Crystals of three elements: longitudinal speed of sound and estimated Vickers hardness

For 11 crystals of three elements, the table gives the longitudinal speed of sound and estimated Vickers hardness as calculated with PET-OMat-S in UPET.

| crystal | structure | longitudinal speed of sound (km/s) | estimated Vickers hardness (GPa) |
|---|---|---|---|
| Ga5In3Sb8 | I-4m2 | 3.611 | 3 |
| Ga3In4As7 | R3m | 4.130 | 4 |
| GaInAs2 | P-4m2 | 4.167 | 4 |
| AlIn5P6 | Pmm2 | 4.986 | 5 |
| AlIn2P3 | I-4m2 | 5.365 | 5 |
| Al5As2P3 | Cm | 6.827 | 7 |
| Ga6AsP5 | C222 | 5.684 | 7 |
| Si2Ge5C | P-42m | 5.773 | 8 |
| Al3P2N | Imm2 | 8.252 | 9 |
| Si10GeC | Cm | 7.862 | 9 |
| Ga6PN5 | P31m | 6.935 | 14 |

On the whole, the estimated Vickers hardness is higher where the longitudinal speed of sound is higher. Al3P2N goes against this tendency. Its longitudinal speed of sound is higher than that of Ga6PN5 (8.252 km/s against 6.935 km/s), yet its estimated Vickers hardness, 9 GPa, is lower than the 14 GPa of Ga6PN5.

The longitudinal speed of sound ranges from 3.611 km/s for Ga5In3Sb8 to 8.252 km/s for Al3P2N. With almost equal longitudinal speed of sound, 6.827 km/s for Al5As2P3 and 6.935 km/s for Ga6PN5, the two crystals still differ clearly in estimated Vickers hardness, 7 GPa against 14 GPa. A mean longitudinal speed of sound of 4.452 km/s is found for the 5 crystals that contain indium, and one of 6.889 km/s for the others.